**Electron affinity, ionisation energy and minimum direct gap computed for a set of films that contain lithium**

Calculations with HSE03 in VASP gave the electron affinity, ionisation energy and minimum direct gap of the 10 films that contain lithium listed here. Structural relaxation had been done earlier with PBE, and those structures were used as input.

| crystal | crystal structure | film | electron affinity (eV) | ionisation energy (eV) | minimum direct gap (eV) |
|---|---|---|---|---|---|
| NaLi2Bi(0001) | – | 8 Å, Na at the surface | 1.774 | 2.128 | 0.354 |
| Li3Bi(0001) | – | 8 Å, Li at the surface | 2.021 | 3.302 | 1.281 |
| Li3As(110) | Fm-3m | 15.2 Å | 2.679 | 4.267 | 1.588 |
| Li4Cu2Te3(111) | – | 11 Å, Cu at the surface | 3.663 | 5.504 | 1.840 |
| Na2Li4Te3(111) | – | 11 Å, Na at the surface | 1.164 | 3.163 | 1.999 |
| Li4In2Te3(111) | – | 11 Å, In at the surface | 2.653 | 4.697 | 2.311 |
| Li2Te(111) | – | 11 Å, Li at the surface | 1.611 | 5.010 | 3.602 |
| LiCuHBr(11-20) | R3m | 7.5 Å | 2.363 | 6.021 | 3.659 |
| Li2S(111) | antifluorite | 13.2 Å | 1.033 | 5.233 | 4.200 |
| Li3AgBrCl3(100) | I4mm | 10.3 Å | 2.805 | 6.741 | 4.641 |

Crystals with a higher ionisation energy mostly had a larger minimum direct gap as well. Against this tendency, the minimum direct gap of Li3As(110) (1.588 eV) was smaller than that of Na2Li4Te3(111) (1.999 eV), even though its ionisation energy was higher (4.267 eV against 3.163 eV). Li4Cu2Te3(111) also departed from the tendency when compared with Li4In2Te3(111). Its ionisation energy was higher (5.504 eV against 4.697 eV), but its minimum direct gap was smaller (1.840 eV against 2.311 eV).